For 10 films that contain iron, the density of states near the Fermi level and maximum atomic spin moment were calculated with HSE06, using the unnamed plane-wave code. The results are gathered in the table below. Before these calculations, the structures had been relaxed with another method, PBEsol.

```
crystal,crystal structure,film,DOS within 0.2 eV of the Fermi level (states/eV per atom),max. spin moment of an atom (μB)
Fe2Co3Pt15(111),–,"11 Å, Fe at the surface",0.486,3.779
AlIn2Fe4(001),–,"10 Å, In at the surface",0.405,2.943
InFe4Sn3(10-11),–,"8 Å, In at the surface",0.336,2.997
CrFeCoGe(110),F-43m,4.0 Å,0.308,3.503
Fe2Si(11-20),P-3m1,3.9 Å,0.299,2.983
Fe4Sn3Pb(10-11),–,"8 Å, Pb at the surface",0.288,3.005
FeSn(10-11),–,"8 Å, Sn at the surface",0.284,2.981
Al3Fe4(001),–,"10 Å, Al at the surface",0.282,2.837
Fe2B(100),I4/mcm,7.5 Å,0.266,2.937
AlFe4Si2(001),–,"10 Å, Si at the surface",0.233,2.877
```

There is a tendency in the table for the maximum atomic spin moment to be larger where the density of states near the Fermi level is higher. AlIn2Fe4(001) and Fe4Sn3Pb(10-11) are one example that goes against this tendency. AlIn2Fe4(001) has the higher density of states near the Fermi level (0.405 states/eV per atom against 0.288 states/eV per atom), but its maximum atomic spin moment is smaller: 2.943 μB against 3.005 μB. The 3 crystals that contain aluminium have a mean maximum atomic spin moment of 2.886 μB, while the others average 3.169 μB.